Using PBEsol in Quantum ESPRESSO 7.5, the mean nearest-neighbour distance, density of states near the Fermi level and maximum atomic spin moment were calculated for 9 crystals of two elements, and the results are tabulated below.

```
crystal,mean nearest-neighbour distance (Å),DOS within 0.2 eV of the Fermi level (states/eV per atom),max. spin moment of an atom (μB)
MnFe (CsCl type),2.402,1.08,1.800
MnPt3 (Cu3Au type),2.736,0.80,3.706
Co3Rh (P-6m2),2.465,0.99,1.825
CoCl3 (ReO3 type),2.278,1.48,1.795
Ni2Au (Immm),2.523,1.65,0.532
Nb2Co7 (C2/m),2.369,1.40,1.114
FeNi3 (Pmmm),2.449,1.02,2.686
FeSi (rock salt),2.322,1.39,1.201
TaFe2 (cubic Laves),2.509,1.29,1.430
```

Where the density of states near the Fermi level is higher, the maximum atomic spin moment is mostly smaller. Compare CoCl3 with FeSi: the density of states near the Fermi level is 1.48 states/eV per atom against 1.39 states/eV per atom, so higher for CoCl3, while the maximum atomic spin moment of CoCl3 is larger, 1.795 μB against 1.201 μB. The density of states near the Fermi level of Ni2Au is the highest in the table, at 1.65 states/eV per atom, and that of MnPt3 the lowest, at 0.80 states/eV per atom.